For this comparison I took 7 crystals of two elements and calculated their elastic constant C12 and transverse speed of sound with LDA, using GPAW 26.7.0.

| crystal | C12 (GPa) | transverse speed of sound (km/s) |
|---|---|---|
| CrN (rock salt) | 195.2 | 4.208 |
| FeRh (CsCl type) | 191.0 | 2.733 |
| GaRu (CsCl type) | 191.4 | 3.139 |
| Na2Se (antifluorite) | 17.9 | 2.429 |
| Sn3As4 (P-43m) | 34.2 | 2.038 |
| Al3Rh (Cu3Au type) | 118.3 | 3.077 |
| SiSe2 (I-42d) | −0.7 | 1.944 |

I see a general tendency for the transverse speed of sound to be higher when the elastic constant C12 is higher. It is a tendency, not a law. FeRh and Al3Rh break the pattern. With 191.0 GPa, FeRh has the higher elastic constant C12 (against 118.3 GPa for Al3Rh), while its transverse speed of sound of 2.733 km/s is lower than the 3.077 km/s of Al3Rh.

The transverse speeds of sound range from 1.944 km/s for SiSe2 up to 4.208 km/s for CrN. The elastic constant C12 barely separates CrN (195.2 GPa) from GaRu (191.4 GPa). The transverse speed of sound does, at 4.208 km/s against 3.139 km/s.